Exercise: minimum direct gaps across crystals of four elements

The table below lists the calculated minimum direct gaps of 11 crystals of four elements, obtained with r2SCAN in GPAW. Unlike the other columns, the mean atomic mass comes from the chemical formula, not from the calculations.

| crystal | mean atomic mass (u) | minimum direct gap (eV) |
|---|---|---|
| Cs2KInI6 (Fm-3m) | 118 | 1.71 |
| ZrHf2Pb3O9 (Cmmm) | 81 | 2.89 |
| SiGeSnSe6 (Cc) | 77 | 1.66 |
| MgCd5Se3S3 (P3m1) | 77 | 1.37 |
| Ca2ZrSnS6 (P2_1/c) | 48 | 1.01 |
| LaLuAl2O6 (I-42m) | 46 | 4.37 |
| KLaZr2O6 (Amm2) | 46 | 4.03 |
| SrAl2PbO6 (R32) | 44 | 0.24 |
| NaTi2BiO6 (Fm-3m) | 42 | 2.23 |
| MgZnCdO3 (Cm) | 42 | 1.24 |
| Y4Ti3SnO14 (R-3m) | 38 | 3.54 |

At the top of the range stands LaLuAl2O6, with a minimum direct gap of 4.37 eV. At the bottom stands SrAl2PbO6, with 0.24 eV. Within this table, mean atomic mass and minimum direct gap show no clear relation.